Here you find calculated band gap and effective hole mass for 9 crystals of space group I-4m2 that contain germanium. The method is PBE, and the program is VASP.

```
crystal,band gap (eV),hole mass (mₑ)
Si2Ge,0.6,0.2
La3Ge2N3O4,0.3,1.1
Si6GeC7,1.4,0.5
Zr2SiGeO8,4.6,2.8
Y2GeS4,1.2,0.6
Si9Ge,0.5,0.2
HfGe2SnO8,2.1,2.6
YTaSiGeO8,3.4,2.6
ZrSi2GeO8,1.3,2.1
```

- The band gap is largest for Zr2SiGeO8 (4.6 eV) and smallest for La3Ge2N3O4 (0.3 eV).
- Compare the band gap and effective hole mass columns. Mostly, where the band gap is larger, the effective hole mass is larger too.
- Take Si2Ge and La3Ge2N3O4. The band gap of Si2Ge is larger (0.6 eV vs. 0.3 eV), but its effective hole mass is smaller (0.2 mₑ vs. 1.1 mₑ). This goes against the trend.
- Take the 5 crystals that contain oxygen. On average, their band gap is 2.3 eV. The other crystals average 0.9 eV.